For 7 crystals of space group Pmmm, the table gives the effective hole mass and minimum direct gap. These are calculated values, obtained with mBJ in VASP. All calculations start from structures relaxed with r2SCAN.

| crystal | hole mass (mₑ) | minimum direct gap (eV) |
|---|---|---|
| Zr2HfSiO8 | 3.171 | 2.9 |
| HfTi2SiO8 | 2.711 | 2.5 |
| Zr3GeO8 | 2.677 | 2.8 |
| HfSiSn2O8 | 2.622 | 3.2 |
| HfSi2GeO8 | 2.362 | 3.5 |
| HfSiGe2O8 | 2.165 | 3.4 |
| Si3SnO8 | 1.661 | 4.7 |

On the whole, a larger minimum direct gap goes with a smaller effective hole mass, but not in every case. Compare Zr2HfSiO8 and HfTi2SiO8. The minimum direct gap is larger for Zr2HfSiO8 (2.9 eV against 2.5 eV), but the effective hole mass of Zr2HfSiO8 is larger (3.171 mₑ against 2.711 mₑ), contrary to the trend. Of all the crystals listed, Si3SnO8 has the largest minimum direct gap (4.7 eV) and HfTi2SiO8 the smallest (2.5 eV).

Calculations of this kind do not show whether all of these crystals can be made. Some of them exist only on paper.